### Calculated values: maximum atomic spin moment, density and mean nearest-neighbour distance of crystals that contain oxygen

The following 6 crystals that contain oxygen are shown with maximum atomic spin moment, density and mean nearest-neighbour distance. The calculations used PBE and were run in the unnamed code. The mean atomic mass is fixed by the formula. It is not an output of the calculations.

| crystal | structure | max. spin moment of an atom (μB) | mean atomic mass (u) | density (g/cm³) | mean nearest-neighbour distance (Å) |
|---|---|---|---|---|---|
| MnFeC2O6 | R-3 | 4.2 | 23.1 | 3.7 | 1.474 |
| Fe2TeO6 | P4_2/mnm | 2.4 | 37.3 | 5.7 | 1.912 |
| HfTi2MoO8 | P2 | 0.8 | 41.5 | 5.5 | 1.967 |
| CdFeO2 | I4_122 | 2.4 | 50.1 | 6.1 | 2.002 |
| Cu2SnO4 | spinel | 0.6 | 44.3 | 6.3 | 2.045 |
| Ce2ZrCoO6 | Fm-3m | 1.1 | 52.6 | 6.9 | 2.116 |

Where the mean nearest-neighbour distance is larger, the maximum atomic spin moment is mostly smaller. Compare CdFeO2 and HfTi2MoO8. The mean nearest-neighbour distance is larger for CdFeO2 (2.002 Å) than for HfTi2MoO8 (1.967 Å). The maximum atomic spin moment is larger for CdFeO2 (2.4 μB) than for HfTi2MoO8 (0.8 μB). The maximum atomic spin moment ranges from 0.6 μB for Cu2SnO4 to 4.2 μB for MnFeC2O6. Averaged over the 3 crystals that contain iron, the maximum atomic spin moment is 3.0 μB. For the others it is 0.8 μB.